For 14 crystals that contain fluorine we computed the mean nearest-neighbour distance, density of states near the Fermi level and density with PBE in CP2K, and the results are collected in the table. The mean atomic mass in the table is not a result of the calculations but follows directly from the formula.

| crystal | structure | mean atomic mass (u) | mean nearest-neighbour distance (Å) | DOS within 0.2 eV of the Fermi level (states/eV per atom) | density (g/cm³) |
|---|---|---|---|---|---|
| TiCdH3F3 | Pmmm | 28 | 1.8642 | 0.1 | 2.89 |
| CuF2 | P2_1/c | 34 | 1.9429 | 0.7 | 4.58 |
| K2PdF4 | I4/mmm | 37 | 2.2818 | 0.2 | 3.41 |
| AlSbP2F2 | P2/m | 41 | 2.0671 | 0.3 | 3.49 |
| RbNbF3 | cubic perovskite | 47 | 2.3729 | 1.3 | 4.64 |
| WMoN3F3 | Cm | 47 | 1.8502 | 0.4 | 4.96 |
| KWN2F | P4/mmm | 54 | 2.1702 | 0.3 | 6.71 |
| Ba2Ru2N3F3 | Fmm2 | 58 | 2.2590 | 0.2 | 4.73 |
| RbWP2F | P4/mmm | 70 | 2.5232 | 0.5 | 5.65 |
| CsWN2F | P4/mmm | 73 | 2.2381 | 0.4 | 8.00 |
| Ba2Ir2N3F3 | Fmm2 | 76 | 2.2661 | 0.4 | 6.20 |
| RbWAs2F | P4/mmm | 88 | 2.5623 | 0.6 | 6.55 |
| Pb2PF | R-3m | 116 | 2.8614 | 0.0 | 8.18 |
| Ta2F | Fmmm | 127 | 2.0798 | 0.7 | 13.02 |

Taken side by side, the density of states near the Fermi level and the density of these crystals scatter without a clear pattern.

Whether a given crystal can be made is outside what these calculations reveal, and a few of those listed exist only on paper.